**Maximum shift of a host atom, defect formation energy and outward shift of the neighbours of point defects in crystals that contain scandium**

Listed here are 10 point defects in crystals that contain scandium together with their maximum shift of a host atom, defect formation energy and outward shift of the neighbours, each obtained from a PBEsol calculation in GPAW 26.7.0.

<table>
<tr><th>crystal</th><th>crystal structure</th><th>defect</th><th>max. shift of a host atom (Å)</th><th>defect formation energy (eV)</th><th>mean outward shift of neighbours (Å)</th></tr>
<tr><td>ScRh</td><td>CsCl type</td><td>Rh-on-Sc antisite, cell of 32 atoms</td><td>0.1</td><td>0.2</td><td>0.05</td></tr>
<tr><td>ScTaC2</td><td>P6_3/mmc</td><td>Sc-on-Ta antisite, cell of 32 atoms</td><td>0.3</td><td>1.2</td><td>0.05</td></tr>
<tr><td>ScAlIn2N4</td><td>Cmmm</td><td>In-on-Al antisite, cell of 32 atoms</td><td>0.2</td><td>2.4</td><td>0.12</td></tr>
<tr><td>ScTiH4</td><td>R-3m</td><td>Sc-on-Ti antisite, cell of 24 atoms</td><td>0.1</td><td>−0.5</td><td>0.08</td></tr>
<tr><td>ScHf2C3</td><td>P-3m1</td><td>Sc-on-Hf antisite, cell of 24 atoms</td><td>0.0</td><td>1.6</td><td>0.02</td></tr>
<tr><td>ScAl3C3</td><td>P6_3/mmc</td><td>Al vacancy (3-fold site), cell of 41 atoms</td><td>0.1</td><td>5.8</td><td>0.00</td></tr>
<tr><td>MgScB4</td><td>Pmmm</td><td>Mg vacancy, cell of 23 atoms</td><td>0.1</td><td>2.9</td><td>0.01</td></tr>
<tr><td>ScNb2InO8</td><td>P2</td><td>O vacancy (next to 1 In, 1 Nb and 1 Sc), cell of 23 atoms</td><td>1.0</td><td>5.2</td><td>−0.15</td></tr>
<tr><td>ScAlTeC</td><td>R3m</td><td>Sc vacancy, cell of 27 atoms</td><td>0.7</td><td>6.0</td><td>0.67</td></tr>
<tr><td>ScAl3O6</td><td>R3</td><td>Sc vacancy, cell of 39 atoms</td><td>0.2</td><td>12.9</td><td>0.12</td></tr>
</table>

Across these crystals, knowing the maximum shift of a host atom says little about the outward shift of the neighbours. At 0.67 Å, the outward shift of the neighbours of the Sc vacancy in ScAlTeC is the largest listed, whereas that of the O vacancy in ScNb2InO8, at −0.15 Å, is the smallest. The energies listed are for neutral defects, with atoms exchanged against the pure elements.